**Table of volume per atom and Debye temperature for crystals that contain copper**

For 7 crystals that contain copper, the volume per atom and Debye temperature were calculated with BEEF-vdW, using VASP, and are given below. The mean atomic mass was taken from the formula and was not calculated.

| crystal | structure | mean atomic mass (u) | volume per atom (Å³) | elastic Debye temperature (K) |
|---|---|---|---|---|
| InCuSeS | Pmm2 | 72 | 24.2 | 240.81 |
| Al4Cu2AsPSe4 | C222 | 55 | 22.5 | 328.08 |
| Hf3CuN4 | Pm-3m | 82 | 11.4 | 501.37 |
| Al2CuAgTe4 | I-4 | 92 | 30.4 | 205.65 |
| BaSrCu2S2F2 | P4mm | 57 | 18.7 | 290.94 |
| TaCuRu2 | Heusler | 112 | 14.6 | 334.02 |
| InCuSeS | Pm | 72 | 24.1 | 241.75 |

The Debye temperature ranged from 205.65 K for Al2CuAgTe4 to 501.37 K for Hf3CuN4. Where the Debye temperature was higher, the volume per atom was usually smaller. The tendency did not hold for Al4Cu2AsPSe4 and BaSrCu2S2F2. Al4Cu2AsPSe4 had a Debye temperature of 328.08 K and a volume per atom of 22.5 Å³, while BaSrCu2S2F2 had 290.94 K and 18.7 Å³, so the higher Debye temperature came with the larger volume per atom. Of the crystals in the table, 3 contain sulfur. Their Debye temperature averaged 257.83 K, whereas the others averaged 342.28 K.